### Films that contain oxygen: band gap, electron affinity and ionisation energy

Below are 19 films that contain oxygen. The band gap, electron affinity and ionisation energy shown for them are HSE06 results from VASP. One point on the geometry. The structures come from an earlier relaxation with PBE.

| crystal | crystal structure | film | band gap (eV) | electron affinity (eV) | ionisation energy (eV) |
|---|---|---|---|---|---|
| CaLaAlO4(100) | I4mm | 5.6 Å | 3.1 | 1.76 | 4.812 |
| HfO2(001) | I4_1/amd | 13.2 Å | 5.0 | 1.89 | 6.928 |
| LiAlO2(11-20) | R-3m | 12.7 Å | 5.1 | 1.94 | 7.032 |
| ZrHfO4(100) | I-4m2 | 4.0 Å | 6.1 | 2.31 | 8.435 |
| AlHO2(110) | Pnma | 6.9 Å | 4.8 | 2.37 | 7.157 |
| Bi2SeO2(100) | I4/mmm | 3.9 Å | 2.3 | 3.27 | 5.532 |
| YTaO4(100) | I-4m2 | 6.0 Å | 3.0 | 3.57 | 6.619 |
| Cu3AuSO(11-20) | R3m | 13.1 Å | 2.2 | 3.78 | 5.951 |
| PbSb2O6(11-20) | P-31m | 5.4 Å | 3.9 | 4.05 | 7.964 |
| Rh2O3(0001) | R-3c | 9.4 Å | 1.9 | 4.19 | 6.094 |
| Ga3InO6(100) | – | 12 Å, In at the surface | 3.6 | 4.22 | 7.777 |
| SiO2(001) | P4_12_12 | 5.3 Å | 5.0 | 4.31 | 9.284 |
| AlInCdO4(11-20) | R3m | 8.4 Å | 2.5 | 4.32 | 6.829 |
| CdO(110) | zinc blende | 5.5 Å | 1.9 | 4.49 | 6.429 |
| ZnCdO2(11-20) | P3m1 | 6.9 Å | 2.2 | 4.57 | 6.799 |
| SrSb2O6(11-20) | P-31m | 10.7 Å | 3.6 | 4.79 | 8.370 |
| TiSnO4(110) | I4_1md | 9.5 Å | 3.9 | 5.06 | 8.927 |
| TiO2(100) | rutile | 11.6 Å | 3.5 | 5.11 | 8.646 |
| GeO2(0001) | P3_221 | 7.7 Å | 4.2 | 5.33 | 9.554 |

Compare LiAlO2(11-20) and SiO2(001). Their band gap is nearly the same, 5.1 eV and 5.0 eV. Their ionisation energy is clearly different, 7.032 eV and 9.284 eV. The band gap and the ionisation energy tend to move together. A larger band gap usually comes with a higher ionisation energy. There can be exceptions. HfO2(001) and TiO2(100) break the pattern. The band gap of HfO2(001) is larger: 5.0 eV against 3.5 eV. But its ionisation energy is lower: 6.928 eV against 8.646 eV. Look at the 3 crystals that contain cadmium. On average their band gap is 2.2 eV. For the rest it is 3.8 eV.